For 14 crystals of four elements, the maximum zone-centre phonon frequency without LO shift, elastic constant C12, elastic constant C11 and shear modulus below were calculated with LDA in the unnamed plane-wave code.

```
crystal     structure  max. phonon at Γ, no LO shift (cm⁻¹)  C12 (GPa)  C11 (GPa)  shear modulus (GPa)
Cs2RbTaS8       I-42m                                522.89      19.17       48.5                10.89
GaInSeS           R3m                                297.49      28.11       92.6                19.82
ScAlGa2Se6         R3                                295.14      65.83      122.5                26.84
ScAlGa2S6          R3                                380.23      81.57      155.0                35.69
ZrHfAs3Se        P4mm                                241.97     112.30      193.0                68.96
ScInCdO4          R3m                                595.81     152.32      227.8                37.99
Si3GeSnC3        P3m1                                821.18      87.84      229.6                68.01
Sr2TiBiO6      P4/mmm                                777.05     135.65      269.0                78.48
SrSn2PbO6      P4/mmm                                764.83      98.34      329.2                96.35
La2MnFeO6       Fm-3m                                659.84      96.91      334.6               102.71
LaAl2BiO6      P4/mmm                                718.21     144.27      373.4               140.14
ScAl2BiO6      P4/mmm                                900.18     147.43      394.0               133.94
Cs2TaNbO6      P4/mmm                                691.04     102.70      400.3               129.91
TiTaNbC3         P3m1                                674.39     158.77      616.7               225.79
```

The elastic constant C11 tends to be higher where the maximum zone-centre phonon frequency without LO shift is higher. Compare Si3GeSnC3 and TiTaNbC3: the maximum zone-centre phonon frequency without LO shift is 821.18 cm⁻¹ against 674.39 cm⁻¹, the elastic constant C11 229.6 GPa against 616.7 GPa, so Si3GeSnC3 combines a higher maximum zone-centre phonon frequency without LO shift with an elastic constant C11 that is lower. Mean maximum zone-centre phonon frequency without LO shift: 278.20 cm⁻¹ for the 3 crystals that contain selenium, 682.33 cm⁻¹ for the rest. The maximum zone-centre phonon frequency without LO shift is highest for ScAl2BiO6 (900.18 cm⁻¹) and lowest for ZrHfAs3Se (241.97 cm⁻¹).